**Survey of degree of spin polarisation near the Fermi level and density in crystals of four elements**

Listed below are 9 crystals of four elements with their degree of spin polarisation near the Fermi level and density. All values were computed with PBEsol using VASP 6.6.1.

| crystal | structure | degree of spin polarisation (%) | density (g/cm³) |
|---|---|---|---|
| FeCu2SnSe4 | I-42m | 45 | 5.752 |
| Sr2VBiO6 | P4/mmm | 69 | 6.331 |
| KLaRu2O6 | P4/mmm | 7 | 6.635 |
| BaCr2SnO6 | P4/mmm | 96 | 6.681 |
| La2AlCoO6 | P4/mmm | 74 | 7.112 |
| ZrTi2PbO6 | I-42m | 29 | 7.120 |
| Mn2CdNiSb2 | R3m | 15 | 7.266 |
| CeRuPO | P4/nmm | 59 | 7.720 |
| CdFePtPb | P4mm | 69 | 13.286 |

No crystal in the table exceeds the density of CdFePtPb, which is 13.286 g/cm³. None falls below that of FeCu2SnSe4, which is 5.752 g/cm³. The data give no clear trend of density with degree of spin polarisation near the Fermi level.

Whether each of these crystals can be synthesised is not established by such calculations. Some of them exist only on paper.